We calculated Debye temperature and minimum optical phonon frequency for 14 crystals that contain niobium. The method was MACE-MPA-0, and the program was MACE.

| crystal | elastic Debye temperature (K) | min. optical phonon at Γ (cm⁻¹) |
|---|---|---|
| Hf5NbN6 (P-3m1) | 458 | 62 |
| TaNbV2C4 (P4/mmm) | 703 | 110 |
| NbW4Mo (C2/m) | 382 | 147 |
| NbMoN2 (Imm2) | 647 | 153 |
| Nb2Mo3 (C2/m) | 391 | 151 |
| NbAl6W (Cmmm) | 543 | 94 |
| Ti3NbC4 (R-3m) | 889 | 147 |
| Zr6NbGeO16 (C2) | 359 | 65 |
| TaNbMo2 (Cmm2) | 347 | 88 |
| TaNb4N5 (I4/mmm) | 439 | 17 |
| NbMo (P2/m) | 349 | 120 |
| Ta3Nb3CN5 (Cm) | 573 | 107 |
| TaNb3C2N2 (R-3m) | 518 | 21 |
| TiTa2NbN4 (P2/m) | 425 | −115 |

No clear pattern links the minimum optical phonon frequency to the Debye temperature in this set. The minimum optical phonon frequency ranges from −115 cm⁻¹ for TiTa2NbN4 to 153 cm⁻¹ for NbMoN2. Negative frequencies in the phonon table stand for imaginary frequencies. An imaginary frequency means the structure is not stable in this form.